Crystals that contain gallium: minimum direct gaps

Listed below are 8 crystals that contain gallium together with their minimum direct gaps, as obtained from calculations with PBE+D2 in Quantum ESPRESSO. Structural relaxation had been performed separately, with PBE, before the values reported here were computed. No calculation is involved in the mean atomic mass, which is fixed by the chemical formula.

| crystal | mean atomic mass (u) | minimum direct gap (eV) |
|---|---|---|
| Y2GaInN4 (P-42m) | 52.30 | 0.47 |
| AlGaIn2N4 (Cm) | 47.80 | 0.73 |
| AlGaIn2P4 (R3m) | 56.28 | 0.81 |
| AlGaCu2O4 (P2/m) | 35.97 | 1.30 |
| GaN (zinc blende) | 41.87 | 1.58 |
| ScGaN2 (R-3m) | 35.67 | 2.66 |
| Al2GaInO6 (R3) | 33.45 | 2.94 |
| Sc3GaO6 (R3) | 30.06 | 4.36 |

The largest minimum direct gap in the table belongs to Sc3GaO6 (4.36 eV), whereas the smallest minimum direct gap is found for Y2GaInN4 (0.47 eV). Ordering the crystals by minimum direct gap shows that the mean atomic mass mostly runs the other way. Those with a larger minimum direct gap usually have a lower mean atomic mass. A counterexample is provided by AlGaIn2P4 and Y2GaInN4. The former has the larger minimum direct gap, 0.81 eV as opposed to 0.47 eV, but the higher mean atomic mass, 56.28 u as opposed to 52.30 u. A comparison of group means shows that the 3 crystals that contain oxygen average 2.87 eV in minimum direct gap, and the others 1.25 eV.